Volume per atom, minimum optical phonon frequency and maximum zone-centre phonon frequency without LO shift of crystals of space group P-4m2 that contain carbon

For 10 crystals of space group P-4m2 that contain carbon we calculated the volume per atom, minimum optical phonon frequency and maximum zone-centre phonon frequency without LO shift with PET-OMAD-S, using UPET, and the results are collected in the table below. The mean atomic mass listed in the table is taken from the formula rather than from the calculations.

\begin{tabular}{lrrrr}
\hline
crystal & volume per atom (Å³) & mean atomic mass (u) & min. optical phonon at Γ (cm⁻¹) & max. phonon at Γ, no LO shift (cm⁻¹) \\
\hline
ScInCdC2 & 16.920 & 59.2 & -36.96 & 475.7 \\
ScInSnC2 & 20.194 & 60.5 & -42.96 & 462.6 \\
GeSn4C3 & 18.553 & 72.9 & 65.12 & 572.6 \\
GeSiC2 & 11.092 & 31.2 & 279.49 & 777.7 \\
VSi5C6 & 10.533 & 22.0 & 145.94 & 885.0 \\
LuZnAlC2 & 13.830 & 58.3 & 111.14 & 638.9 \\
Si7C & 17.240 & 26.1 & 102.98 & 587.4 \\
LuAlSnC2 & 17.003 & 68.9 & -62.78 & 453.6 \\
PbC3 & 11.714 & 60.8 & -34.67 & 890.6 \\
MoSiC2 & 11.499 & 37.0 & 79.59 & 791.3 \\
\hline
\end{tabular}

ScInSnC2 stands out with the largest volume per atom, 20.194 Å³, whereas the smallest value, 10.533 Å³, is found for VSi5C6. The maximum zone-centre phonon frequency without LO shift and the volume per atom broadly move in opposite directions: a higher maximum zone-centre phonon frequency without LO shift usually comes with a smaller volume per atom. GeSn4C3 and LuAlSnC2 go against this tendency: with a maximum zone-centre phonon frequency without LO shift of 572.6 cm⁻¹, GeSn4C3 exceeds LuAlSnC2 (453.6 cm⁻¹) in this respect, yet its volume per atom, 18.553 Å³, is larger than that of LuAlSnC2, 17.003 Å³. The same holds for Si7C relative to ScInCdC2, where the maximum zone-centre phonon frequency without LO shift is higher for Si7C (587.4 cm⁻¹ versus 475.7 cm⁻¹) while the volume per atom is larger for Si7C, at 17.240 Å³ against 16.920 Å³. The 3 crystals that contain tin have a mean volume per atom of 18.583 Å³, compared with 13.261 Å³ for the others. The table lists phonon frequencies, where a negative value marks an imaginary mode. Such a mode shows that the structure as given is not stable.